I computed density, lattice parameter a and elastic constant C12 for 13 crystals with the cubic perovskite structure with PBE, using VASP. The results are in the table.

| crystal | density (g/cm³) | a (Å) | C12 (GPa) |
|---|---|---|---|
| CrPbO3 | 8.7 | 3.8812 | 166.41 |
| CaRuO3 | 5.2 | 3.9167 | 94.33 |
| ScInO3 | 5.1 | 4.0651 | 71.20 |
| BaZrO3 | 6.1 | 4.2282 | 79.46 |
| BaPbO3 | 7.9 | 4.3601 | 47.50 |
| CsPbF3 | 5.6 | 4.9004 | 18.91 |
| KCdCl3 | 2.9 | 5.2565 | 18.25 |
| RbCdCl3 | 3.4 | 5.2822 | 18.39 |
| CsCdCl3 | 3.9 | 5.3270 | 18.78 |
| RbHgCl3 | 4.2 | 5.3626 | 20.07 |
| CsCaCl3 | 2.8 | 5.4652 | 10.61 |
| KPbCl3 | 3.2 | 5.6904 | 7.46 |
| CsBaI3 | 3.5 | 6.7871 | 3.02 |

The elastic constant C12 and the density tend to rise together in this table. Compare CaRuO3 and BaPbO3. The elastic constant C12 of CaRuO3 is higher (94.33 GPa against 47.50 GPa), but its density, 5.2 g/cm³, is lower than that of BaPbO3, 7.9 g/cm³. The density increases steadily along KCdCl3 2.9 g/cm³, RbCdCl3 3.4 g/cm³, CsCdCl3 3.9 g/cm³, where only one element changes, down its group.